The mean nearest-neighbour distance and Debye temperature shown here for 7 crystals of space group Pm were not measured but calculated, with PET-OMAD-S as implemented in UPET.

\begin{tabular}{lrr}
\hline
crystal & mean nearest-neighbour distance (Å) & elastic Debye temperature (K) \\
\hline
Li6CrSiO8 & 1.732 & 580.66 \\
Li6MoSiO8 & 1.776 & 534.30 \\
Si7Ge & 2.352 & 506.69 \\
AlGaIn2N4 & 1.967 & 495.25 \\
Li6WSiO8 & 1.782 & 473.13 \\
Al3SbAs3P & 2.458 & 298.32 \\
Hg2Pb6Se5S3 & 2.726 & 156.21 \\
\hline
\end{tabular}

In most cases, a larger mean nearest-neighbour distance was accompanied by a lower Debye temperature. An exception to this tendency was Si7Ge: its mean nearest-neighbour distance was larger than that of Li6WSiO8 (2.352 Å against 1.782 Å), yet its Debye temperature was higher (506.69 K against 473.13 K). For the series Li6CrSiO8 580.66 K, Li6MoSiO8 534.30 K, Li6WSiO8 473.13 K, which differed only in one element taken from successive periods of the same group, the Debye temperature decreased each time.